The density and mean nearest-neighbour distance of crystals of two elements

For this report I calculated the density and mean nearest-neighbour distance of 11 crystals of two elements, using PBE in VASP, and the results are gathered in the table below.

| crystal | density (g/cm³) | mean nearest-neighbour distance (Å) |
|---|---|---|
| Ge5Pb (P3m1) | 5.86 | 2.5411 |
| HfCr2 (cubic Laves) | 10.56 | 2.6485 |
| Ni2Pt (C2/m) | 13.65 | 2.5139 |
| GeO2 (I4_1/amd) | 5.33 | 1.8917 |
| SnP (I4mm) | 5.47 | 2.6367 |
| PdAs2 (Pa-3) | 7.58 | 2.4841 |
| ZrBe (C2/m) | 5.11 | 2.4896 |
| Ti3Al (P6_3/mmc) | 4.25 | 2.8287 |
| KSn2 (cubic Laves) | 4.69 | 3.4453 |
| LiAu3 (Cu3Au type) | 14.87 | 2.8682 |
| ZrO (P-62m) | 6.83 | 2.1930 |

Knowing the density of a crystal in this table does not say much about its mean nearest-neighbour distance. LiAu3 comes out with the highest density in the table, 14.87 g/cm³, whilst Ti3Al has the lowest density, 4.25 g/cm³. It is worth bearing in mind that volumes from PBE tend to be slightly larger than measured, which makes the densities slightly too low.